### Table of effective hole mass, effective electron mass and band gap, crystals of 5 elements

The table lists the effective hole mass, effective electron mass and band gap of 7 crystals of 5 elements, calculated with PBEsol+D3(BJ) in GPAW. All structures had been relaxed with PBEsol prior to the calculations. The column of mean atomic mass comes from the chemical formula alone.

| crystal | structure | hole mass (mₑ) | electron mass (mₑ) | mean atomic mass (u) | band gap (eV) |
|---|---|---|---|---|---|
| Na6AsPSe4S4 | P1 | 0.836 | 0.50 | 43 | 0.970 |
| Al4In6SbAs8P | P1 | 0.092 | 0.04 | 77 | 0.409 |
| AlGa2In2As4P | Cm | 0.089 | 0.04 | 73 | 0.454 |
| Al3Ga2InAs3P3 | Cm | 0.215 | 0.11 | 54 | 1.298 |
| AlGa2In2As2P3 | Cm | 0.157 | 0.07 | 64 | 0.873 |
| AlGa2In2As3P2 | Cm | 0.123 | 0.05 | 68 | 0.616 |
| SiGeSn2Se4S4 | C2 | 0.665 | 0.28 | 65 | 1.560 |

Where the effective hole mass is larger, the effective electron mass is usually larger too. Mean effective electron mass: 0.07 mₑ for the 4 crystals that contain gallium, 0.27 mₑ for the rest.